Computed effective hole mass and effective electron mass for crystals that contain aluminium

We calculated the effective hole mass and effective electron mass of 14 crystals that contain aluminium with PBEsol in VASP, and the results are listed below.

```
crystal       structure  hole mass (mₑ)  electron mass (mₑ)
YSc2AlN4             Pm             0.5               0.698
Al10Sb5As4P          P1             0.3               0.336
Al2GeSe           I-42d             0.5               0.325
AlIn3S4            C2/m             0.4               0.319
Na3Al2AgB2S8         C2             1.1               0.294
Y4AlInN6           P3m1             2.2               0.292
YSc2Al3N6          P2/m             0.3               0.260
Al2Ag2SO3            C2             1.8               0.257
AlGa6InO12           P1             3.6               0.237
Al2InN3              Cc             0.7               0.234
AlInS3              R32             0.6               0.136
Al3BAs4            Amm2             0.2               0.126
Al2Se3             R-3c             0.5               0.100
Al2Ga3As5           R3m             0.1               0.055
```

We looked for a connection between the effective hole mass and the effective electron mass in these data, but there is no clear one. The mean effective electron mass is 0.417 mₑ among the 3 crystals that contain yttrium, compared with 0.220 mₑ among the rest.